Table of maximum shift of a host atom, outward shift of the neighbours, gap between filled and empty levels and maximum atomic spin moment for point defects in crystals that contain chlorine

Below are 14 point defects in crystals that contain chlorine with their maximum shift of a host atom, outward shift of the neighbours, gap between filled and empty levels and maximum atomic spin moment, all computed with PBEsol using the unnamed code.

```
crystal,crystal structure,defect,max. shift of a host atom (Å),mean outward shift of neighbours (Å),gap between filled and empty levels (eV),max. spin moment of an atom (μB)
K2BrCl,P4/mmm,"Cl vacancy, cell of 31 atoms",0.1,0.076,0.143,0.01
Cs5RbCl6,P-3m1,"Cl vacancy (site 1 of 3), cell of 35 atoms",0.0,0.048,0.065,0.02
Na6BrCl5,C2/m,"Cl vacancy (site 1 of 3), cell of 35 atoms",0.0,0.006,0.249,0.02
PbClF,Pmmn,"Cl vacancy, −2% biaxial strain in the (100) plane, cell of 23 atoms",0.0,-0.013,0.229,0.03
LuInAsCl,–,"Cl vacancy, sheet, cell of 35 atoms",0.0,0.023,0.300,0.04
La5Pb3Cl,P6_3/mcm,"Cl vacancy, cell of 35 atoms",0.1,-0.063,0.000,0.06
KCl,Immm,"K vacancy, −1% biaxial strain in the (110) plane, cell of 31 atoms",0.1,0.115,0.000,0.10
Cu2WP2Cl2,–,"Cl vacancy, sheet, cell of 27 atoms",0.7,-0.140,0.096,0.26
K2BrClO6,R3m,"Cl vacancy, cell of 69 atoms",1.3,-0.389,1.091,0.27
LaCl3,P6_3/m,"La vacancy, cell of 23 atoms",0.2,0.081,0.000,0.30
NaScNCl,R3m,"Sc-on-Na antisite, cell of 52 atoms",0.2,-0.147,0.269,0.30
K2PtCl4,P4/mmm,"Cl vacancy, cell of 27 atoms",0.2,0.025,0.755,0.42
Rb3Cr2Cl9,P6_3/mmc,"Rb vacancy (12-fold site), cell of 27 atoms",0.2,0.002,0.000,2.49
Na2MnCl4,Pbam,"Mn vacancy, cell of 27 atoms",0.3,0.165,0.000,4.02
```

The largest maximum atomic spin moment belongs to the Mn vacancy in Na2MnCl4, at 4.02 μB, and the smallest maximum atomic spin moment to the Cl vacancy in K2BrCl, at 0.01 μB. On the whole, the maximum shift of a host atom is larger for crystals whose maximum atomic spin moment is larger. An exception: the Rb vacancy in Rb3Cr2Cl9 has a larger maximum atomic spin moment than the Cl vacancy in K2BrClO6 (2.49 μB against 0.27 μB), yet its maximum shift of a host atom is smaller (0.2 Å against 1.3 Å). Mean maximum atomic spin moment: 1.45 μB for the 3 crystals that contain sodium, 0.36 μB for the remaining ones.